## Table of mean nearest-neighbour distance and surface energy, films that contain tellurium

For 13 films that contain tellurium, the mean nearest-neighbour distance and surface energy were calculated in the unnamed plane-wave code with PBEsol. The results are tabulated here.

| crystal | crystal structure | film | mean nearest-neighbour distance (Å) | surface energy (J/m²) |
|---|---|---|---|---|
| La2BiTe(110) | I4_1/amd | 9.2 Å | 3.17 | 0.9 |
| Pb2Bi2Te5(010) | Cm | 9.5 Å | 3.02 | 0.3 |
| MgTe(10-10) | NiAs type | 18.1 Å | 2.92 | 0.5 |
| Pb2TeSe(110) | Pmc2_1 | 6.4 Å | 2.90 | 0.1 |
| Sb4Te5Se(010) | Cm | 8.5 Å | 2.75 | 0.4 |
| GaInTe5(100) | I-4 | 4.0 Å | 2.71 | 0.3 |
| In2GeTe(110) | I-42d | 6.8 Å | 2.70 | 0.5 |
| Ge2SnTe2Se(010) | Cm | 4.2 Å | 2.69 | 0.3 |
| HgZnTe2(11-20) | R3m | 4.4 Å | 2.61 | 0.2 |
| AlAuTe2(11-20) | P3m1 | 4.4 Å | 2.59 | 0.1 |
| Cd4TeS3(11-20) | R-3m | 7.8 Å | 2.57 | 0.5 |
| ZnHgTeSe(11-20) | P3m1 | 4.3 Å | 2.48 | 0.1 |
| Al2TeC(11-20) | R3m | 5.4 Å | 2.09 | 0.8 |

No trend links the mean nearest-neighbour distance to the surface energy among the listed crystals. Range of the mean nearest-neighbour distance: from 2.09 Å for Al2TeC(11-20) to 3.17 Å for La2BiTe(110). Although AlAuTe2(11-20) and Cd4TeS3(11-20) are close in mean nearest-neighbour distance (2.59 Å and 2.57 Å), the surface energy of AlAuTe2(11-20) is 0.1 J/m² and that of Cd4TeS3(11-20) is 0.5 J/m².